## Crystals of space group Cmmm: Fermi velocities

We calculated the Fermi velocities of 19 crystals of space group Cmmm. The method was LDA (VWN), and the program was FLEUR. The geometries used here come from an earlier relaxation with PBE. The mean atomic mass is not a calculated result. It follows directly from the chemical formula.

| crystal | mean Fermi velocity (×10⁵ m/s) | mean atomic mass (u) |
|---|---|---|
| TiSi | 4.233 | 38 |
| TiVSi2 | 3.275 | 39 |
| ZrTiSi2 | 3.622 | 49 |
| NbVSi2 | 4.900 | 50 |
| VMoSi2 | 4.733 | 51 |
| TiNb | 3.503 | 70 |
| HfTiSi2 | 3.832 | 71 |
| TiTaSi2 | 4.536 | 71 |
| TiMo | 4.436 | 72 |
| NbV | 4.033 | 72 |
| CoCu2Ag | 3.010 | 73 |
| FeRu | 3.506 | 78 |
| CoCu2Pt | 2.496 | 95 |
| ScHf | 2.518 | 112 |
| HfTi | 2.946 | 113 |
| TiW | 4.001 | 116 |
| ZrHf | 3.547 | 135 |
| NbW | 7.425 | 138 |
| HfTa | 3.993 | 180 |

Fermi velocity and mean atomic mass show no clear relation in this table. Averaged over the 4 crystals that contain niobium, the Fermi velocity is 4.965 ×10⁵ m/s. Averaged over the rest, it is 3.646 ×10⁵ m/s.